### Net spin moments per atom for a set of crystals of four elements: calculated values

For 18 crystals of four elements, the net spin moments per atom were calculated with HSE06 using the unnamed plane-wave code. The results are collected in the following table. Prior to these calculations, all structures were relaxed with PBEsol. The mean atomic mass requires no calculation of the crystal, as it is fixed by the chemical formula.

| crystal | net moment per atom (μB) | mean atomic mass (u) |
|---|---|---|
| VPb2SbO6 (P4/mmm) | 0.194 | 68 |
| Sr2CuTeO6 (I4/m) | 0.100 | 46 |
| Fe6SiGeB (P-6) | 1.602 | 50 |
| Sr2HfRuO6 (I4/m) | 0.200 | 55 |
| VNiAsO6 (Cc) | 0.222 | 31 |
| Ba2VBiO6 (Pm) | 0.080 | 63 |
| LaGdCuO4 (I4mm) | 1.000 | 61 |
| Cr2FeCoO6 (R3) | 1.100 | 31 |
| Sr2MnTeO6 (I4/m) | 0.500 | 45 |
| Na2CeYSe4 (C2/m) | 0.125 | 74 |
| Mg2CdFeO4 (P4/mmm) | 0.500 | 35 |
| ZrHfMo2O8 (C222) | 0.333 | 49 |
| Hf2TiVO8 (C222) | 0.083 | 49 |
| Hf3CrMo2N6 (P3m1) | 0.193 | 72 |
| Ti2NbVO8 (P1) | 0.167 | 31 |
| Ta2NbVO8 (Imm2) | 0.323 | 53 |
| LaCrAsO (P4/nmm) | 0.745 | 70 |
| Sc2FeCoO6 (R3) | 0.500 | 30 |

In this table, the net spin moment per atom shows no clear dependence on the mean atomic mass. No crystal in the table exceeds the net spin moment per atom of Fe6SiGeB, which is 1.602 μB, and none falls below that of Ba2VBiO6, which is 0.080 μB. For the 4 crystals that contain iron, the net spin moment per atom averages 0.925 μB. The corresponding figure for the other crystals is 0.305 μB.